For 12 crystals that contain magnesium, the elastic constant C13 and maximum zone-centre phonon frequency without LO shift were calculated with r2SCAN using the unnamed code. The results are given below.

\begin{tabular}{lrrr}
\hline
crystal & structure & C13 (GPa) & max. phonon at Γ, no LO shift (cm⁻¹) \\
\hline
LiMgC12 & P6/mmm & 5.7 & 1465.0 \\
MgZnGe2O6 & R3 & 91.9 & 710.1 \\
MgHf2ZnO6 & R3 & 91.7 & 671.6 \\
Mg3Sn2S2 & R-3m & 28.3 & 377.5 \\
MgCd5Se3S3 & P3m1 & 38.8 & 366.4 \\
LiMgBi & P4/nmm & 19.3 & 332.5 \\
Li2MgBi & P4/mmm & 9.1 & 324.2 \\
MgZn2Se3 & P3m1 & 35.8 & 312.9 \\
Na4MgTe2Cl2 & I4/mmm & 17.4 & 299.1 \\
Mg2GaAgSe4 & I-42m & 45.7 & 281.9 \\
MgZnHgTe3 & P3m1 & 26.7 & 260.9 \\
Mg3ZnIn2 & P-62m & 32.6 & 239.5 \\
\hline
\end{tabular}

The elastic constant C13 and the maximum zone-centre phonon frequency without LO shift show no clear relation in this table. Averaged over the 3 crystals that contain lithium, the maximum zone-centre phonon frequency without LO shift is 707.2 cm⁻¹, against 391.1 cm⁻¹ for the rest. Of the crystals listed, LiMgC12 has the highest maximum zone-centre phonon frequency without LO shift (1465.0 cm⁻¹) and Mg3ZnIn2 the lowest maximum zone-centre phonon frequency without LO shift (239.5 cm⁻¹).